Using the unnamed code, r2SCAN+rVV10 calculations were carried out for 12 crystals that contain platinum. The table holds their calculated volume per atom and density. The mean atomic mass in the table was not a calculated result but followed from the formula.

| crystal | volume per atom (Å³) | mean atomic mass (u) | density (g/cm³) |
|---|---|---|---|
| ZrPtSi2Ge2 (C2) | 16.4 | 81.29 | 8.24 |
| Al3NiCuPt (Amm2) | 13.2 | 66.38 | 8.33 |
| Co7PtSiGe7 (Cm) | 13.0 | 71.51 | 9.14 |
| Pt2Re2Te7Se (P3m1) | 25.3 | 144.56 | 9.49 |
| Mn2Fe2Ni5Pt (P4mm) | 12.0 | 71.01 | 9.86 |
| Al3Pt2 (P-3m1) | 15.8 | 94.22 | 9.88 |
| PtTe2 (CdI2 type) | 24.9 | 150.09 | 10.01 |
| Pt2MoSi3 (Pmc2_1) | 14.6 | 95.06 | 10.81 |
| CoPtO2 (R-3m) | 10.1 | 71.50 | 11.72 |
| Ni2Pt2SiGe (Cm) | 14.1 | 101.38 | 11.93 |
| Pt2Ru2SiGe (R3m) | 15.3 | 115.50 | 12.53 |
| TiPt (CsCl type) | 15.6 | 121.47 | 12.90 |

Of all entries, Pt2Re2Te7Se gave the largest volume per atom (25.3 Å³) and CoPtO2 the smallest (10.1 Å³). The mean atomic mass mostly rose with the volume per atom across the table. ZrPtSi2Ge2 and Ni2Pt2SiGe went against this tendency. ZrPtSi2Ge2 had the larger volume per atom (16.4 Å³ against 14.1 Å³), yet its mean atomic mass (81.29 u) was lower than that of Ni2Pt2SiGe (101.38 u). Likewise, Al3NiCuPt showed the larger volume per atom (13.2 Å³, compared with 10.1 Å³ for CoPtO2), while its mean atomic mass was lower (66.38 u, compared with 71.50 u).

Not all of these crystals are necessarily obtainable in practice, and some are purely hypothetical. Calculations of this kind did not settle that question.